### Calculated formation energy and lattice parameter c for crystals of space group P-4m2 that contain sulfur

The table below gives formation energy and lattice parameter c for 13 crystals of space group P-4m2 that contain sulfur, all calculated with PBE using SIESTA.

| crystal | formation energy (eV/atom) | c (Å) |
|---|---|---|
| ZrHfS4 | −1.49 | 6.404 |
| Mg2SeS | −1.35 | 5.872 |
| ZrTiS4 | −1.31 | 6.316 |
| HfVS4 | −1.02 | 6.230 |
| MgHgS2 | −0.99 | 5.538 |
| HfSnS4 | −0.89 | 6.828 |
| HfMoS4 | −0.87 | 6.163 |
| Li2CuS2 | −0.82 | 5.930 |
| HfWS4 | −0.74 | 6.185 |
| Cd2SeS | −0.65 | 6.077 |
| MnHgS2 | −0.56 | 5.539 |
| HgPbS2 | −0.45 | 6.316 |
| Hg2SeS | −0.33 | 6.153 |

I looked for a link between lattice parameter c and formation energy here and did not find a clear one. HfMoS4 and Hg2SeS are close in lattice parameter c, at 6.163 Å and 6.153 Å, yet their formation energies are −0.87 eV/atom and −0.33 eV/atom.